Crystals that contain barium: band gaps

For 11 crystals that contain barium, the band gaps were calculated in VASP at the vdW-DF-cx level and are listed in the table. All calculations start from structures relaxed with PBE. The column for mean atomic mass is taken from the formula of each crystal rather than calculated.

| crystal | band gap (eV) | mean atomic mass (u) |
|---|---|---|
| BaSrAg4O4 (C2) | 1.59 | 72.0 |
| Ba2GaSbO6 (P4/mmm) | 0.00 | 56.2 |
| Ba2CoMoO6 (Fm-3m) | 0.00 | 52.6 |
| Ba3SrBi2 (Immm) | 0.00 | 152.9 |
| Ba2ZnMoO6 (Fm-3m) | 2.26 | 53.2 |
| Ba2GaPO6 (Pmm2) | 0.28 | 47.1 |
| BaGaCuP2 (I-4m2) | 0.00 | 66.5 |
| Ba2VGaO6 (Pmm2) | 0.95 | 49.1 |
| BaZr2PbO6 (Pmm2) | 3.34 | 62.3 |
| BaCuRuAs2 (I-4m2) | 0.00 | 90.4 |
| Ba2NbGaO6 (Pmm2) | 0.98 | 53.3 |

Among the 8 crystals that contain oxygen, the band gap averages 1.18 eV. The other crystals average 0.00 eV. In this set, the mean atomic mass does not follow the band gap in any clear way.